For 13 point defects in crystals that contain sulfur, the outward shift of the neighbours and gap between filled and empty levels were computed at the PBE+D3(BJ) level in VASP and are listed here.

| crystal | crystal structure | defect | mean outward shift of neighbours (Å) | gap between filled and empty levels (eV) |
|---|---|---|---|---|
| W3MoS8 | Imm2 | W vacancy (site 1 of 2), cell of 23 atoms | -0.011 | 0.09 |
| W3MoSe5S3 | P3m1 | S-on-Se antisite (site 2 of 5), cell of 36 atoms | -0.032 | 0.59 |
| W2Se3S | P-3m1 | Se vacancy (site 1 of 3), cell of 35 atoms | -0.080 | 0.76 |
| PtSnS4 | P2/m | Pt-on-Sn antisite, cell of 24 atoms | -0.169 | 0.76 |
| In2SeS | P-3m1 | S-on-Se antisite, −1.5% biaxial strain in the (0001) plane, cell of 32 atoms | -0.026 | 0.83 |
| ZrSnSe2S2 | P3m1 | Se-on-S antisite (next to 3 Zr), cell of 24 atoms | 0.029 | 0.32 |
| Zr2Hf2SnS10 | P-3m1 | Sn-on-Zr antisite, cell of 45 atoms | 0.024 | 0.33 |
| Sb4Se3S3 | Pm | Se vacancy (site 6 of 6), cell of 39 atoms | -0.256 | 0.39 |
| TiSnSeS3 | P3m1 | Sn-on-Se antisite, cell of 24 atoms | 0.066 | 0.00 |
| W2Mo2Se7S | P3m1 | S-on-W antisite (site 2 of 2), cell of 36 atoms | 0.065 | 0.00 |
| WMo3Se2S6 | Pmm2 | S-on-Mo antisite (next to 2 S and 4 Se), cell of 24 atoms | 0.031 | 0.00 |
| As2S3 | C2/m | As vacancy (3-fold site), cell of 29 atoms | 0.085 | 0.00 |
| Hf3SeS5 | Cm | S vacancy (site 3 of 5), cell of 26 atoms | 0.312 | 0.00 |

The gap between filled and empty levels and the outward shift of the neighbours mostly moved in opposite directions: where the gap between filled and empty levels was larger, the outward shift of the neighbours was usually smaller. The S-on-Se antisite in In2SeS and the Se vacancy in Sb4Se3S3 went against the tendency. The gap between filled and empty levels was larger for the S-on-Se antisite in In2SeS (0.83 eV) than for the Se vacancy in Sb4Se3S3 (0.39 eV), while the outward shift of the neighbours of the S-on-Se antisite in In2SeS (-0.026 Å) was larger than that of the Se vacancy in Sb4Se3S3 (-0.256 Å). At the top of the range for outward shift of the neighbours was the S vacancy in Hf3SeS5 with 0.312 Å. At the bottom was the Se vacancy in Sb4Se3S3 with -0.256 Å.